Values of mean nearest-neighbour distances for crystals that contain arsenic

Here 8 crystals that contain arsenic are listed with mean nearest-neighbour distances. These values were calculated in UPET with PET-OMat-S. The mean atomic mass is taken from the formula, not from the calculations.

<table>
<tr><th>crystal</th><th>structure</th><th>mean atomic mass (u)</th><th>mean nearest-neighbour distance (Å)</th></tr>
<tr><td>Al2GaAs2P</td><td>P3m1</td><td>50.75</td><td>2.434</td></tr>
<tr><td>Al3GaB2As6</td><td>Cm</td><td>51.82</td><td>2.259</td></tr>
<tr><td>InBAsN</td><td>P3m1</td><td>53.64</td><td>1.854</td></tr>
<tr><td>ZnSnAsP</td><td>R3m</td><td>72.50</td><td>2.493</td></tr>
<tr><td>BaNi2As2</td><td>C2/m</td><td>80.91</td><td>2.560</td></tr>
<tr><td>AlIn6As5P2</td><td>Cm</td><td>82.32</td><td>2.574</td></tr>
<tr><td>Sr3As2</td><td>R-3c</td><td>82.54</td><td>3.094</td></tr>
<tr><td>Ba3Zn2As4</td><td>C2/m</td><td>93.60</td><td>2.827</td></tr>
</table>

In most pairs of crystals, the one with the larger mean nearest-neighbour distance also has the higher mean atomic mass. The tendency fails for Al2GaAs2P and InBAsN. The mean nearest-neighbour distance is 2.434 Å for Al2GaAs2P and 1.854 Å for InBAsN. The mean atomic mass is 50.75 u for Al2GaAs2P and 53.64 u for InBAsN, so that of Al2GaAs2P is lower. At 3.094 Å, Sr3As2 has the largest mean nearest-neighbour distance in the table. At the other end stands InBAsN, with 1.854 Å.